Listed here are the formation energy, mean nearest-neighbour distance and density of 8 crystals that contain antimony, each value calculated with r2SCAN in VASP.

| crystal | structure | formation energy (eV/atom) | mean nearest-neighbour distance (Å) | density (g/cm³) |
|---|---|---|---|---|
| TaSbO5 | Cmmm | -2.06 | 1.9021 | 4.9 |
| HgSb2O6 | P-31m | -1.35 | 2.0406 | 7.5 |
| Ti2CoRuSb2 | R3m | -0.59 | 2.5537 | 7.7 |
| Ga3In2SbAs3N3 | P31m | -0.05 | 2.1919 | 5.9 |
| CuSbTe2 | R-3m | -0.01 | 2.8893 | 7.1 |
| Mo3Sb7 | Im-3m | 0.00 | 2.8106 | 8.5 |
| In5SbP2N2 | R3m | 0.00 | 2.3575 | 5.7 |
| Sb2Se3 | R-3m | 0.12 | 2.8581 | 6.3 |

The formation energy ranges from -2.06 eV/atom for TaSbO5 to 0.12 eV/atom for Sb2Se3. I find that a higher formation energy usually goes with a larger mean nearest-neighbour distance here. The tendency does not hold for Mo3Sb7 and CuSbTe2. The formation energy of Mo3Sb7 is higher (0.00 eV/atom against -0.01 eV/atom), but its mean nearest-neighbour distance (2.8106 Å) is smaller than that of CuSbTe2 (2.8893 Å).